I ran PBE+U calculations in VASP on 15 crystals that contain mercury to get their maximum atomic spin moment, formation energy and band gap on the k-point mesh. The table gives the results. Zero stands for any gap under 0.1 eV. I did not calculate the mean atomic mass. It comes from the chemical formula alone.

| crystal | max. spin moment of an atom (μB) | formation energy (eV/atom) | mean atomic mass (u) | gap on the k-point mesh (eV) |
|---|---|---|---|---|
| Cs4Mn3HgF12 (R-3m) | 4.65 | -2.82 | 56.3 | 1.61 |
| MgCrHgF6 (P4_2nm) | 3.76 | -2.76 | 43.4 | 0.15 |
| LiCrHgF6 (P-31c) | 2.91 | -2.66 | 41.5 | 2.56 |
| Cs2MnHgF6 (I4/mmm) | 4.63 | -2.64 | 63.5 | 1.06 |
| K2MnHgF6 (I4/mmm) | 4.62 | -2.62 | 44.8 | 0.87 |
| Ba3MnHgO6 (R-3c) | 3.17 | -2.36 | 69.4 | 1.81 |
| MnHgF3 (Cmcm) | 4.30 | -2.24 | 62.5 | 0.00 |
| NaNiHgF6 (P-31c) | 2.31 | -2.10 | 44.0 | 2.02 |
| Na3V4HgO8 (C2/m) | 1.87 | -2.10 | 37.6 | 0.72 |
| Gd3Hg4Ge (I4/mcm) | 7.00 | -0.48 | 168.3 | 0.00 |
| CaEuHg (Pnma) | 6.80 | -0.40 | 130.9 | 0.00 |
| Eu2MgHg2 (P4/mbm) | 6.81 | -0.40 | 145.9 | 0.00 |
| Gd3Hg6Ge5 (Pmmn) | 6.94 | -0.21 | 145.6 | 0.00 |
| EuHg2P4 (Fddd) | 6.76 | -0.15 | 96.7 | 0.00 |
| Eu2NiHg10 (I4/mmm) | 6.76 | -0.14 | 182.2 | 0.00 |

As a rule, a larger maximum atomic spin moment goes with a smaller band gap on the k-point mesh in this table. Compare Cs4Mn3HgF12 with MgCrHgF6: the first has the larger maximum atomic spin moment (4.65 μB against 3.76 μB) and still the larger band gap on the k-point mesh (1.61 eV against 0.15 eV). A further exception appears when I compare Ba3MnHgO6 with Na3V4HgO8. Ba3MnHgO6 has the larger maximum atomic spin moment of the two, 3.17 μB against 1.87 μB, yet the band gap on the k-point mesh of Ba3MnHgO6 is larger, with 1.81 eV against 0.72 eV for Na3V4HgO8. I get a mean band gap on the k-point mesh of 0.00 eV for the 4 crystals that contain europium and 0.98 eV for the remaining ones.